For 20 crystals that contain nickel I computed maximum zone-centre phonon frequency without LO shift, Debye temperature, volume per atom and longitudinal speed of sound at the MACE-MPA-0 level in MACE. The table gives the values.

| crystal | max. phonon at Γ, no LO shift (cm⁻¹) | elastic Debye temperature (K) | volume per atom (Å³) | longitudinal speed of sound (km/s) |
|---|---|---|---|---|
| NiAuBi2 (P-3m1) | 161 | 174.41 | 23.081 | 3.03 |
| InNiAuSn (P3m1) | 196 | 213.42 | 20.356 | 3.52 |
| CsLaNi4As4 (C2/m) | 231 | 226.28 | 19.761 | 3.78 |
| NiPt2Ge2 (Amm2) | 230 | 264.71 | 15.435 | 4.15 |
| Ni3PtGe4 (Pm) | 256 | 310.14 | 14.579 | 4.48 |
| NiCu2Ag (R3m) | 240 | 312.14 | 13.366 | 4.50 |
| Al3NiAg (R3m) | 296 | 327.91 | 15.354 | 5.06 |
| NiMo3 (P2/m) | 194 | 367.95 | 14.540 | 5.86 |
| TiFeCoNi (Pmm2) | 266 | 386.75 | 12.342 | 5.67 |
| Fe2CoNi (Pmm2) | 234 | 390.11 | 11.542 | 5.38 |
| Hf2CoNi3Si4 (C222) | 479 | 429.25 | 13.606 | 5.66 |
| GaNi7P2 (I4/mmm) | 381 | 451.35 | 11.809 | 6.05 |
| Co2NiRh (P3m1) | 250 | 462.08 | 11.993 | 5.96 |
| FeNi (P4/mmm) | 251 | 476.21 | 11.384 | 5.95 |
| NiSi (P2_13) | 359 | 476.42 | 11.201 | 6.54 |
| MnFe2Ni5 (C222) | 276 | 481.42 | 11.463 | 5.89 |
| CoNi2 (CdI2 type) | 246 | 507.35 | 10.967 | 6.24 |
| ZrCoNiSi2 (I-4m2) | 439 | 530.41 | 13.636 | 6.83 |
| CoNiB (Fmmm) | 511 | 587.55 | 8.677 | 6.86 |
| Fe5CoNi2B8 (Pm) | 692 | 706.72 | 7.820 | 7.63 |

Of all the crystals, Fe5CoNi2B8 has the highest maximum zone-centre phonon frequency without LO shift, at 692 cm⁻¹, and NiAuBi2 has the lowest, at 161 cm⁻¹. Crystals with a higher Debye temperature mostly have a higher maximum zone-centre phonon frequency without LO shift as well. An exception is CoNi2: its Debye temperature (507.35 K) is higher than that of Al3NiAg (327.91 K), yet its maximum zone-centre phonon frequency without LO shift (246 cm⁻¹) is lower than that of Al3NiAg (296 cm⁻¹).